This table covers 17 point defects in crystals that contain calcium. For each one it gives the change in volume per atom, distance to the site's neighbours and gap between filled and empty levels. We calculated these with HSE06, using the unnamed plane-wave code.

| crystal | crystal structure | defect | change in volume (%) | mean distance to neighbours (Å) | gap between filled and empty levels (eV) |
|---|---|---|---|---|---|
| CaO2 | C2/c | 5.56% Y | 0.410 | 2.3339 | 0.000 |
| CaF2 | fluorite | 12.5% Ba | 5.614 | 2.5664 | 9.015 |
| BaSrCa2Sb2O | I4mm | S-doped, cell of 35 atoms | 2.964 | 2.7147 | 1.250 |
| Ca2Sn3O8 | C2/m | Ga-doped, cell of 26 atoms | −1.591 | 1.9933 | 0.420 |
| Ca2Ta2O7 | Fd-3m | Se-doped, cell of 44 atoms | 3.489 | 2.4279 | 3.031 |
| Sr2Ca2BiSbO | I4mm | P-doped, cell of 35 atoms | −1.961 | 3.2585 | 1.412 |
| CaSc2O4 | Cmcm | In-doped, cell of 42 atoms | −0.914 | 2.2778 | 0.000 |
| Ca2SnO4 | Pbam | P-doped, cell of 28 atoms | 5.578 | 2.6049 | 1.371 |
| CaSiO3 | cubic perovskite | Se-doped, cell of 40 atoms | 6.394 | 2.1757 | 3.953 |
| CaPdBN | P4/nmm | C-doped, cell of 32 atoms | 0.368 | 1.4179 | 0.000 |
| CaWO4 | I4_1/a | 12.5% Bi | 0.429 | 2.4617 | 0.000 |
| CaMoO4 | I4_1/a | Se-doped, cell of 24 atoms | 10.801 | 2.2955 | 3.168 |
| CaTiO3 | Pnma | S-doped, cell of 40 atoms | 4.649 | 2.2848 | 3.469 |
| CaP | P-62m | As-doped, cell of 72 atoms | 0.249 | 2.4160 | 0.999 |
| Ca2Ga2O5 | Ima2 | S-doped, cell of 36 atoms | 4.784 | 2.2615 | 3.369 |
| Ca3Zn2Cu2P4 | P-3m1 | Sb-doped, cell of 33 atoms | 2.701 | 2.5282 | 0.611 |
| CaV2O5 | Pmmn | N-doped, cell of 32 atoms | −0.050 | 1.5685 | 2.910 |

In most cases, a larger change in volume per atom goes with a larger gap between filled and empty levels. There may be exceptions. The trend does not hold for CaWO4 with 12.5% Bi and P-doped Sr2Ca2BiSbO. CaWO4 with 12.5% Bi has a change in volume per atom of 0.429 % and P-doped Sr2Ca2BiSbO one of −1.961 %. Still, the gap between filled and empty levels of CaWO4 with 12.5% Bi is smaller: 0.000 eV against 1.412 eV. The change in volume per atom of CaF2 with 12.5% Ba (5.614 %) is close to that of P-doped Ca2SnO4 (5.578 %). The gap between filled and empty levels is not close, though. It is 9.015 eV for CaF2 with 12.5% Ba and 1.371 eV for P-doped Ca2SnO4.